Calculations with PET-OMat-S+D3(BJ) in UPET give the energy above the bulk and layer spacing of the 9 sheets that contain phosphorus listed below.

\begin{tabular}{lrrr}
\hline
crystal & form & energy above the bulk (J/m²) & layer spacing (Å) \\
\hline
ZrP2H2O6 & 2 layers & 0.393 & 5.388 \\
AuAsP2Se7 & 2 layers & 0.382 & 5.834 \\
ZrHfP2Cl2 & 2 layers & 0.396 & 5.925 \\
TiPBr & 3 layers & 0.507 & 5.933 \\
Sn2AsPCl2 & 2 layers & 0.309 & 6.456 \\
AgBiP2Se6 & 3 layers & 0.350 & 6.546 \\
MgPSe3 & 3 layers & 0.333 & 6.645 \\
ZnPTe3 & 2 layers & 0.344 & 6.974 \\
In2PBr & 2 layers & 0.222 & 11.062 \\
\hline
\end{tabular}

There is a tendency for the energy above the bulk to be lower in crystals whose layer spacing is larger. Compare TiPBr with ZrP2H2O6: a larger layer spacing for TiPBr (5.933 Å against 5.388 Å) comes with a higher energy above the bulk (0.507 J/m² against 0.393 J/m²). For AuAsP2Se7 and TiPBr, the layer spacings almost match at 5.834 Å and 5.933 Å, yet the energies above the bulk are clearly apart, 0.382 J/m² against 0.507 J/m².